This table contains calculated values of mean nearest-neighbour distance, interlayer binding energy and layer spacing for 7 sheets that contain arsenic. All calculations were done in VASP using PBE+D3(BJ).

| crystal | form | mean nearest-neighbour distance (Å) | binding energy of the two layers (J/m²) | layer spacing (Å) |
|---|---|---|---|---|
| Zn2AsBr | turned 180°, Br over Br | 2.447 | 0.28 | 6.749 |
| VAsBr | turned 180°, As over V | 2.507 | 0.56 | 6.277 |
| Cd2AsBr | parallel, Cd over Cd | 2.647 | 0.28 | 6.867 |
| Cd2AsI | turned 180°, I over As | 2.689 | 0.19 | 7.900 |
| ZrAsBr | turned 180°, As over Br | 2.690 | 0.27 | 6.721 |
| SbAsTeSe2 | turned 180°, Se over As | 2.773 | 0.41 | 9.596 |
| BiAsTeSe2 | parallel, Te over Bi | 2.833 | 0.39 | 9.789 |

- A larger mean nearest-neighbour distance usually goes together with a larger layer spacing in this table.
- This does not hold for ZrAsBr and Cd2AsBr: ZrAsBr has the larger mean nearest-neighbour distance of the two, 2.690 Å compared with 2.647 Å, while its layer spacing of 6.721 Å is smaller than the 6.867 Å of Cd2AsBr.
- With 2.833 Å, BiAsTeSe2 has the largest mean nearest-neighbour distance in the table, while Zn2AsBr has the smallest, 2.447 Å.